We calculated the density, band gap and mean nearest-neighbour distance of 8 crystals that contain iodine with LDA, using Quantum ESPRESSO, and collected the results in the table below. Values of the mean atomic mass were taken from the formula of each crystal rather than from the calculations.

| crystal | density (g/cm³) | band gap (eV) | mean atomic mass (u) | mean nearest-neighbour distance (Å) |
|---|---|---|---|---|
| SiPb4IBr3 (P-43m) | 5.960 | 0.00 | 135.94 | 2.952 |
| Ba2FeI6 (Fm-3m) | 6.219 | 0.45 | 121.32 | 2.810 |
| CuSbI4 (P2/m) | 5.951 | 0.40 | 115.48 | 2.806 |
| Sn2AsI (R-3m) | 6.350 | 0.00 | 109.81 | 2.969 |
| CuI (zinc blende) | 6.300 | 1.22 | 95.22 | 2.536 |
| CaCdAsI (P-6m2) | 4.607 | 0.00 | 88.58 | 2.850 |
| Ca4SiIBr3 (P-43m) | 2.932 | 0.38 | 61.67 | 2.904 |
| Li2IBr (P4/mmm) | 4.207 | 4.29 | 55.17 | 2.780 |

The mean nearest-neighbour distance tended to fall as the band gap rose. Against this tendency, the band gap of Ba2FeI6 (0.45 eV) exceeded that of CuSbI4 (0.40 eV), while the mean nearest-neighbour distance of Ba2FeI6, at 2.810 Å, was larger than that of CuSbI4, at 2.806 Å. The mean nearest-neighbour distance ranged from 2.536 Å for CuI to 2.969 Å for Sn2AsI. Calculations with LDA generally give band gaps below the measured ones. Whether every crystal considered here can be synthesised was not addressed by these calculations, and some of them are known only in theory.